# Crystals that contain tellurium: calculated longitudinal speed of sound, Debye temperature, volume per atom and bulk modulus

The longitudinal speed of sound, Debye temperature, volume per atom and bulk modulus of 15 crystals that contain tellurium are tabulated below. I obtained them from calculations with Stillinger-Weber, carried out in LAMMPS.

```
crystal       structure  longitudinal speed of sound (km/s)  elastic Debye temperature (K)  volume per atom (Å³)  bulk modulus (GPa)
Cd3HgTe3S          Ima2                                3.45                            194                  31.5                46.6
Zn2Cd4TeS5           C2                                4.85                            313                  24.5                66.0
ZnCd3Te2S2           Pm                                4.24                            256                  27.9                57.4
Cd2Hg2Te3Se        P3m1                                3.14                            168                  32.4                44.5
Cd4Te3Se           Pmm2                                3.56                            202                  32.3                44.9
ZnCd3Te2Se2        Cmm2                                3.84                            225                  29.3                51.6
Zn4CdTe2Se2S         Cm                                4.64                            278                  25.4                72.6
Zn3Cd2TeSe4        Imm2                                4.21                            253                  25.7                61.2
Zn6TeSe2S3         P3m1                                5.46                            324                  22.5                94.3
Zn2CdTe2Se           Cm                                4.02                            230                  28.1                58.4
Zn6TeSe4S          P3m1                                4.92                            296                  23.4                79.8
ZnCdTeSe           Pmm2                                3.97                            233                  28.0                55.5
Cd3TeSeS           Imm2                                3.96                            242                  28.6                50.4
Hg5TeSe2S2         C222                                3.17                            171                  27.9                55.3
Zn8TeSe3S4         P3m1                                5.35                            317                  22.2                90.9
```

Of all entries, Zn6TeSe2S3 shows the highest longitudinal speed of sound (5.46 km/s), while Cd2Hg2Te3Se shows the lowest longitudinal speed of sound (3.14 km/s). The data show a positive link between longitudinal speed of sound and Debye temperature, although some crystals may not follow it. One exception is Zn2CdTe2Se: its longitudinal speed of sound is higher than that of Cd3TeSeS (4.02 km/s against 3.96 km/s), yet its Debye temperature is lower (230 K against 242 K).